# Table of outward shift of the neighbours, density of states near the Fermi level and maximum shift of a host atom for point defects in crystals that contain calcium

We computed the outward shift of the neighbours, density of states near the Fermi level and maximum shift of a host atom of 7 point defects in crystals that contain calcium with PBEsol in VASP. The values are listed below.

| crystal | crystal structure | defect | mean outward shift of neighbours (Å) | DOS within 0.4 eV of the Fermi level (states/eV per atom) | max. shift of a host atom (Å) |
|---|---|---|---|---|---|
| CaZn2Sb2 | P-3m1 | Ca vacancy, cell of 29 atoms | −0.1 | 0.20 | 0.1 |
| CaTaO3 | cubic perovskite | O vacancy, cell of 39 atoms | −0.6 | 0.21 | 0.6 |
| CaAl9CoAu | P-6m2 | Co-on-Al antisite (10-fold site), cell of 24 atoms | −0.2 | 0.29 | 0.4 |
| CaFe2As2 | I4/mmm | Fe vacancy, cell of 24 atoms | −0.2 | 0.69 | 0.2 |
| CaMnSi | P4/nmm | Mn vacancy, cell of 23 atoms | −0.4 | 0.75 | 0.5 |
| CaNi2 | cubic Laves | Ni vacancy, cell of 23 atoms | 0.1 | 0.78 | 0.1 |
| CaTaFe4 | F-43m | Fe-on-Ta antisite, cell of 24 atoms | 0.0 | 0.86 | 0.1 |

Looking down the table, one sees that the maximum shift of a host atom mostly runs opposite to the outward shift of the neighbours: crystals with a larger outward shift of the neighbours usually have a smaller maximum shift of a host atom.